For 9 crystals of four elements, the minimum direct gap and effective electron mass were calculated with PBE+D3 in VASP and are given below. The structures used here come from an earlier relaxation with PBE. No calculation is involved in the mean atomic mass. It is fixed by the formula.

| crystal | structure | minimum direct gap (eV) | mean atomic mass (u) | electron mass (mₑ) |
|---|---|---|---|---|
| AgHgAsS3 | Cc | 1.26 | 80 | 0.54 |
| AlGa2In2P5 | R3m | 0.75 | 55 | 0.09 |
| Cd2GeSnO6 | R3 | 0.66 | 51 | 0.14 |
| AlGa3In2N6 | Pm | 0.55 | 46 | 0.10 |
| SrCaNCl | R3m | 2.14 | 44 | 0.60 |
| AlGaCu2S4 | I-4 | 1.12 | 44 | 0.18 |
| Zn2GeSnO6 | R3 | 1.20 | 42 | 0.19 |
| Mg2ZnCdO4 | Amm2 | 1.54 | 36 | 0.26 |
| Mg2GeSnO6 | R3 | 2.51 | 34 | 0.31 |

Across the table, effective electron mass and minimum direct gap largely rise together. AgHgAsS3 has a larger effective electron mass than Mg2ZnCdO4, 0.54 mₑ against 0.26 mₑ, but a smaller minimum direct gap, 1.26 eV against 1.54 eV. This runs against the trend. The 3 crystals that contain gallium have a mean effective electron mass of 0.12 mₑ. For the others, the mean is 0.34 mₑ.